Table of outward shift of the neighbours, maximum shift of a host atom, defect formation energy and maximum gap near the Fermi level for tellurium vacancies in crystals that contain tellurium

The table holds calculated outward shift of the neighbours, maximum shift of a host atom, defect formation energy and maximum gap near the Fermi level. It covers 8 tellurium vacancies in crystals that contain tellurium. The method is PBE, and the program is VASP.

```
crystal      crystal structure                                                       defect  mean outward shift of neighbours (Å)  max. shift of a host atom (Å)  defect formation energy (eV)  max. gap near the Fermi level (eV)
MgTe                    P6_422                                 Te vacancy, cell of 23 atoms                                  -0.3                           0.41                         1.825                               0.615
Mg3MnTe4                 P-4m2                  Te vacancy (next to 4 Mg), cell of 31 atoms                                  -0.3                           0.65                         3.591                               1.172
Cs2Te3                  Cmc2_1                   Te vacancy (5-fold site), cell of 29 atoms                                   0.3                           0.94                         0.046                               0.441
BiSbTe3                      –  Te vacancy (next to 3 Bi and 3 Sb), sheet, cell of 19 atoms                                  -0.1                           0.48                         1.648                               0.260
Mg2Cd3Te5                  R3m                   Te vacancy (site 3 of 5), cell of 29 atoms                                  -0.2                           0.55                         3.617                               0.839
GeSb2Te4                     –           Te vacancy (next to 3 Ge), sheet, cell of 27 atoms                                   0.2                           0.29                         1.707                               0.535
GeSb2Te2Se2                  –            Te vacancy (3-fold site), sheet, cell of 27 atoms                                  -0.1                           0.33                         1.223                               0.477
CdHgTeSe                   R3m                                 Te vacancy, cell of 27 atoms                                  -0.4                           0.83                         1.428                               0.713
```

The maximum shift of a host atom ranges from 0.29 Å for the Te vacancy in GeSb2Te4 to 0.94 Å for the Te vacancy in Cs2Te3. No clear trend links maximum shift of a host atom and outward shift of the neighbours in these data.